Computed values of the surface energy and density of states near the Fermi level are given for 8 films with (110) faces. We used r2SCAN within GPAW 26.7.0.

| crystal | crystal structure | film | surface energy (J/m²) | DOS within 0.2 eV of the Fermi level (states/eV per atom) |
|---|---|---|---|---|
| HfTiN2(110) | P4/mmm | 6.6 Å | 1.56 | 0.4 |
| MgIr2Si(110) | Heusler | 6.3 Å | 1.51 | 0.5 |
| SrSi2(110) | I4_1/amd | 14.0 Å | 0.71 | 0.3 |
| PtSn4(110) | Ccce | 5.6 Å | 0.53 | 0.4 |
| Ti2AlCu(110) | Pmmm | 4.6 Å | 1.84 | 1.1 |
| WAs(110) | I4_1md | 5.9 Å | 1.35 | 0.5 |
| LiIn(110) | CsCl type | 14.2 Å | 0.40 | 0.3 |
| Li2InNi(110) | F-43m | 4.3 Å | 0.82 | 0.4 |

Ti2AlCu(110) has the highest surface energy in the table, at 1.84 J/m². LiIn(110) has the lowest, at 0.40 J/m². A higher density of states near the Fermi level usually goes with a higher surface energy in this set. WAs(110) and HfTiN2(110) run against this trend. WAs(110) has the higher density of states near the Fermi level (0.5 states/eV per atom against 0.4 states/eV per atom). Yet its surface energy is lower (1.35 J/m² against 1.56 J/m²).